### Maximum shift of a host atom, defect formation energy and outward shift of the neighbours of point defects in crystals that contain nitrogen from calculation

I ran PBEsol calculations in the unnamed code for 9 point defects in crystals that contain nitrogen, and the table gives the maximum shift of a host atom, defect formation energy and outward shift of the neighbours that came out of them.

| crystal | crystal structure | defect | max. shift of a host atom (Å) | defect formation energy (eV) | mean outward shift of neighbours (Å) |
|---|---|---|---|---|---|
| ScAlN2 | P4/mmm | Sc vacancy, cell of 63 atoms | 0.196 | 9.090 | 0.051 |
| Sc3TiN4 | Pm-3m | Sc vacancy, cell of 31 atoms | 0.189 | 6.921 | 0.077 |
| ZrHf2Si3N8 | P1 | N vacancy (site 1 of 8), cell of 27 atoms | 0.305 | 3.834 | 0.072 |
| Al4Ga2P3N3 | P3m1 | N vacancy (site 1 of 3), cell of 47 atoms | 0.439 | 3.722 | -0.023 |
| WN | wurtzite | N vacancy, cell of 35 atoms | 0.186 | 1.670 | -0.108 |
| AlTlNi6N2 | P4/mmm | Ni vacancy (14-fold site), cell of 39 atoms | 0.049 | 0.801 | -0.024 |
| Hf4TiC2N3 | R3m | Ti-on-Hf antisite (site 1 of 4), cell of 30 atoms | 0.110 | 0.288 | -0.049 |
| Ti3NbCN3 | R3m | Ti-on-Nb antisite, cell of 32 atoms | 0.040 | -1.103 | -0.037 |
| AlGa2In3N6 | Cm | Ga-on-In antisite (site 1 of 3), cell of 36 atoms | 0.161 | -1.366 | -0.154 |

The maximum shift of a host atom ranges from 0.040 Å for the Ti-on-Nb antisite in Ti3NbCN3 to 0.439 Å for the N vacancy in Al4Ga2P3N3. On the whole, the defect formation energy is higher where the maximum shift of a host atom is larger, though not in every case. The N vacancy in Al4Ga2P3N3 and the Sc vacancy in ScAlN2 go against this: with 0.439 Å against 0.196 Å, the N vacancy in Al4Ga2P3N3 has the larger maximum shift of a host atom, while its defect formation energy (3.722 eV) is lower than that of the Sc vacancy in ScAlN2 (9.090 eV). I find almost the same maximum shift of a host atom for the Sc vacancy in Sc3TiN4 and the N vacancy in WN, 0.189 Å against 0.186 Å, while the defect formation energy differs clearly: 6.921 eV against 1.670 eV. Averaged over the 3 crystals that contain titanium, the maximum shift of a host atom is 0.113 Å, compared with 0.223 Å for the remaining crystals.